**Elastic constant C13, lattice parameter c and elastic constant C11 of crystals of space group P-3c1 that contain oxygen**

This entry collects calculated values of the elastic constant C13, lattice parameter c and elastic constant C11 for 6 crystals of space group P-3c1 that contain oxygen. All calculations were carried out in MACE 0.3.16 at the MACE-MPA-0 level. Calculations of this kind do not establish whether all of these crystals can be made, and some of them exist only on paper.

| crystal | C13 (GPa) | c (Å) | C11 (GPa) |
|---|---|---|---|
| CaGa2Si2O8 | 50 | 15.23 | 162 |
| BaSc2Si2O8 | 50 | 16.59 | 101 |
| CaIn2Si2O8 | 60 | 15.65 | 128 |
| CaSc2Si2O8 | 61 | 15.63 | 120 |
| Sc2CdSi2O8 | 69 | 15.18 | 120 |
| MgSc2Si2O8 | 80 | 14.68 | 135 |

For most pairs of crystals in the table, the one with the larger lattice parameter c has the lower elastic constant C13. One departure from this pattern concerns CaIn2Si2O8 and CaGa2Si2O8. The lattice parameter c of CaIn2Si2O8 is larger (15.65 Å against 15.23 Å), while its elastic constant C13 is higher (60 GPa against 50 GPa). Of all entries, the lattice parameter c is largest for BaSc2Si2O8 and smallest for MgSc2Si2O8, the values being 16.59 Å and 14.68 Å respectively.